All values in this table were calculated with r2SCAN, using GPAW 26.7.0. It covers the band gap, electron affinity and ionisation energy of 8 films with (010) faces that contain phosphorus. Before these calculations, all structures were relaxed with PBE.

| crystal | crystal structure | film | band gap (eV) | electron affinity (eV) | ionisation energy (eV) |
|---|---|---|---|---|---|
| B5P3N2(010) | Imm2 | 14.8 Å | 0.2 | 5.190 | 5.376 |
| Ga3As2P(010) | Imm2 | 6.0 Å | 0.7 | 4.759 | 5.469 |
| Al5Ga5In5As9P6(010) | – | 10 Å, P at the surface | 1.1 | 4.249 | 5.357 |
| Al2GaAsP2(010) | Imm2 | 17.8 Å | 1.3 | 4.237 | 5.556 |
| Ga4SbAs2P(010) | Cm | 4.1 Å | 1.7 | 3.720 | 5.460 |
| In4SbAsP2(010) | Cm | 4.4 Å | 1.8 | 3.546 | 5.370 |
| GaAlP2(010) | Pmc2_1 | 6.7 Å | 1.9 | 3.962 | 5.848 |
| Al3GaAs3P(010) | Cm | 4.0 Å | 2.3 | 3.652 | 5.905 |

The electron affinity was largest for B5P3N2(010) (5.190 eV) and smallest for In4SbAsP2(010) (3.546 eV). In most cases, the crystals with the larger electron affinity showed the smaller band gap. The trend did not hold for GaAlP2(010) compared with Ga4SbAs2P(010). Although GaAlP2(010) had the larger electron affinity (3.962 eV versus 3.720 eV), its band gap (1.9 eV) was larger than that of Ga4SbAs2P(010) (1.7 eV).